Here are 16 crystals that contain bismuth. Their effective hole mass and band gap were calculated with r2SCAN+D3(BJ) in VASP. The mean atomic mass needs no calculation, just the formula.

\begin{tabular}{lrrrr}
\hline
crystal & structure & mean atomic mass (u) & hole mass (mₑ) & band gap (eV) \\
\hline
LaAl2BiO6 & P4\_2/mcm & 50 & 1.022 & 3.4 \\
BiI3 & R-3 & 147 & 1.277 & 2.7 \\
BiTeCl & P6\_3mc & 124 & 0.799 & 1.5 \\
BiTeBr & Pnma & 139 & 1.584 & 1.5 \\
BiTeF & P6\_3mc & 119 & 0.438 & 1.3 \\
Bi6Te3Se4S2 & P-1 & 134 & 0.441 & 1.2 \\
Bi2TeSe2 & R-3m & 141 & 0.304 & 1.0 \\
Bi2S3 & Pnnm & 103 & 0.523 & 0.9 \\
ScBiSb2Te6 & R3m & 126 & 0.281 & 0.7 \\
Bi2Se3 & R-3m & 131 & 0.282 & 0.6 \\
NbBiC2 & P6\_3mc & 81 & 0.433 & 0.6 \\
Ag2Bi2SO3 & Imm2 & 89 & 0.188 & 0.5 \\
Bi2Sb2Te5S & Cm & 133 & 0.164 & 0.4 \\
BiSbTe2S & R3m & 124 & 0.334 & 0.4 \\
Bi4Sb4TeSe5S6 & Pm & 102 & 0.471 & 0.4 \\
BiSbTe2Se & R3m & 133 & 0.142 & 0.3 \\
\hline
\end{tabular}

BiTeBr tops the table in effective hole mass with 1.584 mₑ, while BiSbTe2Se sits at the bottom with 0.142 mₑ. A larger band gap usually goes with a larger effective hole mass. One exception is Bi2TeSe2. Its band gap is larger than that of Bi4Sb4TeSe5S6 (1.0 eV vs 0.4 eV), but its effective hole mass is smaller (0.304 mₑ vs 0.471 mₑ).